# The change in volume per atom and distance to the site's neighbours of point defects in crystals that contain aluminium

Calculations with PBEsol in VASP 6.6.1 give the change in volume per atom and distance to the site's neighbours of the 10 point defects in crystals that contain aluminium collected in the table.

```
crystal     crystal structure                      defect  change in volume (%)  mean distance to neighbours (Å)
Zn2Al3InO8                 Cm  Ti-doped, cell of 28 atoms                  2.58                            1.919
Al4Sb3P                    Cm                    8.33% Te                  0.17                            2.740
Al3In2As5                Imm2   S-doped, cell of 30 atoms                 -0.04                            2.551
Al2Ga2Sb3P                 Pm                    8.33% Sn                 -0.25                            2.628
AlGa4AsP4                 R3m  Zn-doped, cell of 30 atoms                 -0.31                            2.347
Sc4AlN5                  R-3m   O-doped, cell of 40 atoms                 -0.35                            2.244
Ti2Al3Co                 P4mm                    8.33% Zn                 -0.37                            2.818
HfAl3                  I4/mmm  Si-doped, cell of 32 atoms                 -0.51                            2.863
Al4GaSb5                 Imm2  Ge-doped, cell of 30 atoms                 -1.48                            2.469
Zr2HfAlC4                Pmmm                      25% Nb                 -2.45                            2.226
```

The distance to the site's neighbours and the change in volume per atom of these crystals do not appear to be related in any clear way.